Lattice parameter b, lattice parameter c and volume per atom of crystals of space group C222 that contain tungsten

The table holds calculated lattice parameter b, lattice parameter c and volume per atom for 11 crystals of space group C222 that contain tungsten. The method was PET-OMat-S, and the program was UPET 0.3.1. The mean atomic mass is not a calculated result. It follows from the formula.

| crystal | b (Å) | mean atomic mass (u) | c (Å) | volume per atom (Å³) |
|---|---|---|---|---|
| HfTi2WO8 | 10.0763 | 48.84 | 5.5486 | 12.93 |
| WSi2O6 | 9.9351 | 37.33 | 6.3567 | 16.21 |
| Cr2WSi6 | 7.7774 | 50.70 | 6.4437 | 12.55 |
| TaW2Si6 | 8.1158 | 79.68 | 6.5613 | 13.97 |
| Ta2WSi6 | 8.2786 | 79.36 | 6.5691 | 14.33 |
| NbW2Si6 | 8.1154 | 69.90 | 6.5811 | 13.98 |
| WMo2Si6 | 8.0013 | 60.47 | 6.5989 | 13.56 |
| W2MoSi6 | 8.0024 | 70.24 | 6.6155 | 13.58 |
| Al4Ni2W3 | 8.1801 | 86.31 | 6.7030 | 14.39 |
| TaW2Ge6 | 8.5082 | 109.38 | 6.7598 | 15.78 |
| Zr2WGe6 | 8.8574 | 89.12 | 6.9187 | 17.30 |

Zr2WGe6 has the largest lattice parameter c in the table, 6.9187 Å. The smallest lattice parameter c belongs to HfTi2WO8, with 5.5486 Å. There is a trend. A higher mean atomic mass tends to go with a larger lattice parameter c. Compare TaW2Si6 and WMo2Si6. The mean atomic mass is higher for TaW2Si6, 79.68 u against 60.47 u. Still, the lattice parameter c of TaW2Si6 is smaller, 6.5613 Å against 6.5989 Å.